Calculations with r2SCAN in the unnamed plane-wave code give the ionisation energy, electron affinity and band gap shown here. The set holds 10 films with (0001) faces.

| crystal | crystal structure | film | ionisation energy (eV) | electron affinity (eV) | band gap (eV) |
|---|---|---|---|---|---|
| Rb3As(0001) | P6_3/mmc | 16.3 Å | 1.9 | 1.7 | 0.2 |
| C(0001) | P6_3/mmc | 6.2 Å, H-capped | 3.6 | 0.5 | 3.0 |
| MgTiO3(0001) | R-3 | 4.7 Å | 4.3 | 1.7 | 2.5 |
| Si3As3N(0001) | P6_3/m | 7.7 Å | 5.0 | 4.2 | 0.8 |
| Sn3N4(0001) | P6_3/m | 8.7 Å | 5.9 | 5.6 | 0.3 |
| Si3N4(0001) | P6_3/m | 4.4 Å | 6.0 | 4.3 | 1.7 |
| GaInO3(0001) | R-3 | 19.1 Å | 6.3 | 3.9 | 2.3 |
| TiZnO3(0001) | R-3 | 9.2 Å | 6.6 | 3.0 | 3.6 |
| LiNbO3(0001) | R-3 | 4.7 Å | 6.9 | 2.4 | 4.6 |
| GeO2(0001) | P3_221 | 19.0 Å | 8.7 | 4.5 | 4.2 |

At the top of the range is GeO2(0001), with the highest ionisation energy: 8.7 eV. At the bottom is Rb3As(0001), with 1.9 eV. There is a tendency here. Crystals with a larger band gap mostly show a higher ionisation energy too. One exception is C(0001) compared with Sn3N4(0001). The band gap of C(0001) is larger (3.0 eV against 0.3 eV). Its ionisation energy, 3.6 eV, is still lower than the 5.9 eV of Sn3N4(0001). MgTiO3(0001) and Si3N4(0001) also break the pattern. MgTiO3(0001) has the larger band gap, 2.5 eV against 1.7 eV. Yet its ionisation energy is lower: 4.3 eV against 6.0 eV. Of the crystals listed, 5 contain oxygen. On average their ionisation energy is 6.6 eV, against 4.5 eV for the rest.